**Crystals that contain lithium: minimum optical phonon frequency, shear modulus and maximum zone-centre phonon frequency without LO shift**

The table holds 6 crystals that contain lithium. It lists their minimum optical phonon frequency, shear modulus and maximum zone-centre phonon frequency without LO shift. VASP was used to compute these with PW91.

| crystal | structure | min. optical phonon at Γ (cm⁻¹) | shear modulus (GPa) | max. phonon at Γ, no LO shift (cm⁻¹) |
|---|---|---|---|---|
| Na3LiI4 | P-43m | 28.56 | 2 | 248 |
| Na3LiBr4 | P-43m | 43.76 | 3 | 272 |
| Li3Cd | Fm-3m | 171.75 | 9 | 340 |
| Li3Ag | Fm-3m | 159.09 | 8 | 349 |
| Li3Au | Fm-3m | 159.03 | 10 | 362 |
| Li3Zn | Fm-3m | 178.73 | 9 | 364 |

Crystals with a higher maximum zone-centre phonon frequency without LO shift mostly have a higher shear modulus as well. This is a tendency, not a strict rule. Li3Ag and Li3Cd go against this tendency. Li3Ag has the higher maximum zone-centre phonon frequency without LO shift, 349 cm⁻¹ against 340 cm⁻¹. Yet its shear modulus is lower, 8 GPa against 9 GPa. The highest shear modulus belongs to Li3Au, with 10 GPa. The lowest belongs to Na3LiI4, with 2 GPa.